### Crystals that contain strontium: calculated formation energy, maximum zone-centre phonon frequency without LO shift and mean nearest-neighbour distance

We calculated the formation energy, maximum zone-centre phonon frequency without LO shift and mean nearest-neighbour distance of 10 crystals that contain strontium with SevenNet-0 in SevenNet. The results are collected in the table below. Some of these crystals exist only on paper. Calculations like these do not show which of them can be made.

| crystal | structure | formation energy (eV/atom) | max. phonon at Γ, no LO shift (cm⁻¹) | mean nearest-neighbour distance (Å) |
|---|---|---|---|---|
| SrPbO3 | cubic perovskite | -1.642 | 568.56 | 2.3225 |
| BaSrNb2O6 | Fm-3m | -2.796 | 715.62 | 2.2321 |
| SrCaRu2O6 | P4/mmm | -1.725 | 636.96 | 2.1391 |
| SrNbAl2O6 | R32 | -2.692 | 804.56 | 1.9709 |
| Sr2TaBiO6 | Amm2 | -2.431 | 803.19 | 2.0809 |
| Sr2ZrSnO6 | I4/m | -2.778 | 745.53 | 2.1966 |
| Sr2HfTiO6 | Amm2 | -3.284 | 745.04 | 2.0902 |
| Sr4Sb2O | I4/mmm | -1.587 | 281.87 | 2.8643 |
| SrPb3 | Cu3Au type | -0.355 | 81.61 | 3.5642 |
| SrTiSnPbO6 | P4/mmm | -2.277 | 736.63 | 2.1672 |

The maximum zone-centre phonon frequency without LO shift is highest for SrNbAl2O6, at 804.56 cm⁻¹, and lowest for SrPb3, at 81.61 cm⁻¹. As a rule of thumb for this table, the higher the maximum zone-centre phonon frequency without LO shift, the smaller the mean nearest-neighbour distance. Not every pair of crystals follows it. The tendency does not hold for Sr2ZrSnO6 and SrCaRu2O6. For Sr2ZrSnO6, the maximum zone-centre phonon frequency without LO shift is 745.53 cm⁻¹ and the mean nearest-neighbour distance is 2.1966 Å. For SrCaRu2O6, they are 636.96 cm⁻¹ and 2.1391 Å. So Sr2ZrSnO6 has the higher maximum zone-centre phonon frequency without LO shift but the larger mean nearest-neighbour distance.